# Films that contain sulfur: mean nearest-neighbour distance and surface energy

The mean nearest-neighbour distance and surface energy in this table come from MACE-MPA-0 calculations in MACE and cover 12 films that contain sulfur.

```
crystal          crystal structure    film  mean nearest-neighbour distance (Å)  surface energy (J/m²)
GaCuSO(11-20)                 P3m1   3.5 Å                                 2.01                  -0.02
TeS3(111)                    Im-3m   4.8 Å                                 2.56                   0.04
CdPbTeS(11-20)                 R3m   8.4 Å                                 2.70                   0.11
Sn3TeSeS(11-20)               P3m1   8.5 Å                                 2.76                   0.12
TlBiS2(11-20)                 R-3m   4.2 Å                                 2.70                   0.18
BaAg2SnS4(001)                I222  12.5 Å                                 2.55                   0.24
GaBSO2(010)                   Ima2  13.5 Å                                 1.67                   0.28
CsAg3S2(100)                  C2/m  21.9 Å                                 2.68                   0.37
Bi2SO2(100)                 I4/mmm   7.6 Å                                 2.32                   0.39
NiSbS(001)                   P2_13   8.9 Å                                 2.39                   0.53
NaLuSeS(110)                I4_1md  11.9 Å                                 2.68                   0.64
RuS2(110)                     Pa-3   5.9 Å                                 2.22                   1.65
```

Surface energy ranges from -0.02 J/m² for GaCuSO(11-20) up to 1.65 J/m² for RuS2(110). I see no clear relation between mean nearest-neighbour distance and surface energy in this table.